### Computed defect formation energy and maximum shift of a host atom for point defects in crystals that contain manganese

Each row is one of 16 point defects in crystals that contain manganese, with its defect formation energy and maximum shift of a host atom as calculated with MACE-MPA-0 in MACE 0.3.16.

<table>
<tr><th>crystal</th><th>crystal structure</th><th>defect</th><th>defect formation energy (eV)</th><th>max. shift of a host atom (Å)</th></tr>
<tr><td>MnZnS2</td><td>Cm</td><td>Zn interstitial, cell of 33 atoms</td><td>0.72</td><td>2.70</td></tr>
<tr><td>Mn2CoSi</td><td>F-43m</td><td>Co vacancy, cell of 31 atoms</td><td>1.41</td><td>0.33</td></tr>
<tr><td>K3Mn2Cl7</td><td>I4/mmm</td><td>Cl vacancy (site 3 of 3), cell of 23 atoms</td><td>2.42</td><td>0.28</td></tr>
<tr><td>Mn3Si</td><td>Fm-3m</td><td>Mn vacancy (next to 4 Mn and 4 Si), cell of 31 atoms</td><td>1.18</td><td>0.24</td></tr>
<tr><td>NaMnCl3</td><td>R-3</td><td>Na vacancy, cell of 29 atoms</td><td>2.74</td><td>0.20</td></tr>
<tr><td>MnAlFe2</td><td>Immm</td><td>Al vacancy, +0.75% biaxial strain in the (100) plane, cell of 31 atoms</td><td>3.00</td><td>0.19</td></tr>
<tr><td>Mn2Co21B6</td><td>Fm-3m</td><td>Mn interstitial, cell of 30 atoms</td><td>0.74</td><td>0.12</td></tr>
<tr><td>Zr6MnTe2</td><td>P-62m</td><td>Mn-on-Te antisite, cell of 27 atoms</td><td>2.41</td><td>0.12</td></tr>
<tr><td>MnFe</td><td>CsCl type</td><td>Fe vacancy, cell of 31 atoms</td><td>1.51</td><td>0.10</td></tr>
<tr><td>MnFe7N2</td><td>P4/mmm</td><td>N vacancy, cell of 39 atoms</td><td>1.04</td><td>0.10</td></tr>
<tr><td>CaMnCoP2</td><td>I-4m2</td><td>Mn vacancy, cell of 24 atoms</td><td>1.22</td><td>0.10</td></tr>
<tr><td>NbMn2Al</td><td>Heusler</td><td>Nb vacancy, cell of 31 atoms</td><td>3.23</td><td>0.09</td></tr>
<tr><td>MnAl2Mo3</td><td>P4mm</td><td>Mo vacancy (next to 5 Al, 1 Mn and 8 Mo), cell of 23 atoms</td><td>1.76</td><td>0.08</td></tr>
<tr><td>HfMnBe24</td><td>C2/m</td><td>Be vacancy (site 1 of 10), cell of 25 atoms</td><td>1.90</td><td>0.05</td></tr>
<tr><td>MnAu2</td><td>I4/mmm</td><td>Au-on-Mn antisite, cell of 27 atoms</td><td>0.88</td><td>0.05</td></tr>
<tr><td>Mn2ZnSe4</td><td>spinel</td><td>Mn-on-Zn antisite, cell of 28 atoms</td><td>0.41</td><td>0.02</td></tr>
</table>

Of all the crystals here, the Nb vacancy in NbMn2Al gives the highest defect formation energy, 3.23 eV, and the Mn-on-Zn antisite in Mn2ZnSe4 the lowest defect formation energy, 0.41 eV. Here the maximum shift of a host atom doesn't say much about the defect formation energy, and the two don't line up in any clear way.

Energies of the defects are for atoms exchanged with the pure elements, and the defects are neutral.